Here are calculated values for 14 aluminium vacancies, covering outward shift of the neighbours and defect formation energy, obtained with r2SCAN+D3(BJ)-ATM using the unnamed plane-wave code.

\begin{tabular}{lrrrr}
\hline
crystal & crystal structure & defect & mean outward shift of neighbours (Å) & defect formation energy (eV) \\
\hline
Al2O3 & C2/m & Al vacancy (6-fold site), cell of 29 atoms & 0.20 & 13.488 \\
AlInO3 & R3c & Al vacancy, cell of 39 atoms & 0.18 & 13.258 \\
Al2Ga2SnO8 & C2/m & Al vacancy, cell of 38 atoms & 0.14 & 13.242 \\
ScAl3O6 & R3 & Al vacancy (site 2 of 3), cell of 39 atoms & 0.17 & 12.785 \\
AlN & wurtzite & Al vacancy, cell of 35 atoms & 0.18 & 9.758 \\
Al3Ga2InN6 & Pm & Al vacancy (site 2 of 3), cell of 23 atoms & 0.25 & 8.993 \\
ScAlN2 & C2/m & Al vacancy (site 2 of 2), cell of 23 atoms & 0.15 & 8.362 \\
ScAl3N4 & Pm-3m & Al vacancy, cell of 31 atoms & 0.16 & 7.571 \\
Al2In2AsP3 & Amm2 & Al vacancy (next to 2 As and 2 P), cell of 31 atoms & -0.15 & 4.811 \\
AlP & wurtzite & Al vacancy, cell of 47 atoms & -0.02 & 4.050 \\
Al8Mo3 & C2/m & Al vacancy (site 1 of 4), cell of 32 atoms & -0.05 & 2.729 \\
AlCu3 & Fm-3m & Al vacancy, cell of 31 atoms & -0.13 & 2.043 \\
ZrAl3 & I4/mmm & Al vacancy (site 3 of 3), cell of 39 atoms & -0.01 & 2.005 \\
YAl2 & cubic Laves & Al vacancy, cell of 47 atoms & -0.01 & 1.485 \\
\hline
\end{tabular}

Of all the entries, the Al vacancy in Al3Ga2InN6 shows the largest outward shift of the neighbours (0.25 Å) and the Al vacancy in Al2In2AsP3 the smallest (−0.15 Å). Crystals with a higher defect formation energy tend to have a larger outward shift of the neighbours as well, though the trend is not strict. This does not hold for the Al vacancy in Al2In2AsP3 and the Al vacancy in YAl2: the defect formation energy of the Al vacancy in Al2In2AsP3 is higher (4.811 eV compared with 1.485 eV), but its outward shift of the neighbours is smaller, −0.15 Å against −0.01 Å.

The defects are neutral, and their energies refer to atoms exchanged with the pure elements.